Here 11 crystals of three elements are set out with their density, volume per atom, minimum optical phonon frequency and maximum zone-centre phonon frequency without LO shift. None of these figures is measured: each was computed with r2SCAN in the unnamed plane-wave code.

| crystal | structure | density (g/cm³) | volume per atom (Å³) | min. optical phonon at Γ (cm⁻¹) | max. phonon at Γ, no LO shift (cm⁻¹) |
|---|---|---|---|---|---|
| K4PBr | R-3m | 1.829 | 40.452 | 49.66 | 221.81 |
| In6SbP5 | P3m1 | 4.907 | 27.227 | 27.72 | 328.91 |
| Y3AlO6 | R3 | 5.130 | 12.613 | 161.97 | 655.32 |
| Pb2SO5 | C2/m | 6.949 | 15.725 | 35.80 | 1091.86 |
| Zn3SeS2 | P3m1 | 4.557 | 20.602 | 56.07 | 334.24 |
| LiCo2Sn | Heusler | 7.970 | 12.684 | 207.83 | 431.57 |
| KCd4P3 | R-3m | 4.921 | 24.537 | 41.43 | 270.14 |
| Ga3P2N | P3m1 | 4.589 | 17.195 | 76.40 | 588.15 |
| In5AsP4 | I-4 | 4.884 | 26.278 | 71.08 | 337.52 |
| AlGa4N5 | R3m | 5.581 | 11.184 | 91.64 | 795.07 |
| TaSbO5 | I4mm | 4.949 | 18.344 | -161.34 | 1021.05 |

Crystals with a higher density tend, on the whole, to have a smaller volume per atom. This does not hold for every pair. Although the density of In6SbP5 (4.907 g/cm³) is higher than that of Zn3SeS2 (4.557 g/cm³), the volume per atom of In6SbP5 is larger: 27.227 Å³ against 20.602 Å³. Density is the mean atomic mass divided by the volume per atom. For In6SbP5 the mean atomic mass is 80.46 u, against 56.54 u for Zn3SeS2, and this more than makes up for the larger volume per atom of In6SbP5, which is why it is the denser. Negative entries in the table of phonon frequencies are to be read as imaginary frequencies, and their presence shows that the structure, as given, is not stable.